Density and mean nearest-neighbour distance for a set of crystals that contain gold

Listed here are 12 crystals that contain gold together with their density and mean nearest-neighbour distance. The calculations used PET-OMAD-S as implemented in UPET.

```
crystal,structure,density (g/cm³),mean nearest-neighbour distance (Å)
ZnAu2SnSe4,Aem2,7.237,2.4883
ZnAu2SnSe4,I-4,7.288,2.5027
Li2AgAu,Heusler,9.083,2.6648
Au2IO3,R-3m,9.308,2.2017
TiZn2Ni2Au,P4mm,10.354,2.5330
Cu2AgAuSn2,I4mm,10.479,2.6769
In2Cu2Au,P3m1,10.498,2.5870
Au2PbP2,Cmcm,10.673,2.3923
InAuPd,half-Heusler,11.424,2.7027
Cd2AgAu,Heusler,12.118,2.8672
AuPtSn2,P-3m1,12.385,2.7352
AgAu2,Immm,16.489,2.8413
```

AgAu2 and ZnAu2SnSe4 (Aem2) mark the two ends of the range in density, with 16.489 g/cm³ and 7.237 g/cm³. Crystals with a higher density mostly have a larger mean nearest-neighbour distance as well. Au2PbP2 and Li2AgAu go against this: Au2PbP2 has the higher density of the two (10.673 g/cm³ against 9.083 g/cm³), yet its mean nearest-neighbour distance is smaller, 2.3923 Å against 2.6648 Å. For the 3 entries that contain zinc, the mean density comes to 8.293 g/cm³, while the rest come to 11.384 g/cm³.